**Computed values for crystals of space group I4/mmm that contain sulfur: formation energies**

Calculated with PBE in SIESTA 5.4.2, the formation energies of 17 crystals of space group I4/mmm that contain sulfur are set out below. The mean atomic mass requires no calculation, being determined by the formula.

| crystal | mean atomic mass (u) | formation energy (eV/atom) |
|---|---|---|
| Sc2SO2 | 30.8 | -3.06 |
| Mg4CuS5 | 32.1 | -1.18 |
| KNi2S2 | 44.1 | -0.65 |
| Sr2RuS2O2 | 53.2 | -1.85 |
| Sr2RhS2O2 | 53.5 | -1.76 |
| FeCo8Se4S4 | 57.1 | -0.28 |
| Zn2SnS3 | 57.6 | -0.54 |
| Ge2SnS3 | 60.0 | -0.40 |
| FeCo8Se6S2 | 62.7 | -0.18 |
| Zr3Hf2S10 | 63.4 | -1.43 |
| BaCu2S2 | 65.7 | -1.00 |
| Sr2IrS2O2 | 66.2 | -1.71 |
| Sr2PtS2O2 | 66.6 | -1.66 |
| Ba2Hf2SO5 | 74.4 | -3.12 |
| BaAg2S2 | 83.4 | -0.95 |
| BaAu2S2 | 119.1 | -0.70 |
| Pb5Te4S | 157.8 | -0.44 |

In this table the formation energy and the mean atomic mass show no clear relation. Taking the 6 crystals that contain oxygen separately gives a mean formation energy of -2.19 eV/atom, while the remaining crystals average -0.70 eV/atom.

The highest formation energy in the table belongs to FeCo8Se6S2, at -0.18 eV/atom, and the lowest to Ba2Hf2SO5, at -3.12 eV/atom. Replacing one element by the next in its group raises the formation energy each time: BaCu2S2 -1.00 eV/atom, BaAg2S2 -0.95 eV/atom, BaAu2S2 -0.70 eV/atom.